**Table of density and bulk modulus: crystals that contain lithium**

For 13 crystals that contain lithium, the density and bulk modulus below were computed with r2SCAN using GPAW 26.7.0.

```
crystal        structure  density (g/cm³)  bulk modulus (GPa)
Li3Sc         Cu3Au type              1.3                22.7
LiLaCdSb2           Pmmm              6.3                50.2
Na5Li3             Im-3m              0.9                 9.0
LiMgAl      half-Heusler              1.6                33.2
LiLuRhSb           F-43m              9.6               108.3
Li2AlPd            F-43m              4.4                71.6
Li2Zn2SbP          P-4m2              4.5                55.1
LiZn               Fd-3m              4.2                45.5
Li3TlSe3           Pm-3m              4.5                38.8
Ca2LiTl          Heusler              4.3                29.2
Li2Zn             P6/mmm              2.9                31.9
Li3TlTe2Se        P4/mmm              4.6                31.3
BaLi2Se2          I4/mmm              4.4                39.7
```

The bulk modulus is highest for LiLuRhSb, at 108.3 GPa, and lowest for Na5Li3, at 9.0 GPa. In most pairs of crystals, the one with the higher density also has the higher bulk modulus.

Compare Li3TlTe2Se and LiZn: the density is 4.6 g/cm³ against 4.2 g/cm³, so higher for Li3TlTe2Se, but the bulk modulus of Li3TlTe2Se, 31.3 GPa, is lower than the 45.5 GPa of LiZn. Mean bulk modulus: 71.2 GPa for the 3 crystals that contain antimony, 35.3 GPa for the rest. Such calculations cannot tell whether each of these crystals can be made. Some exist only on paper.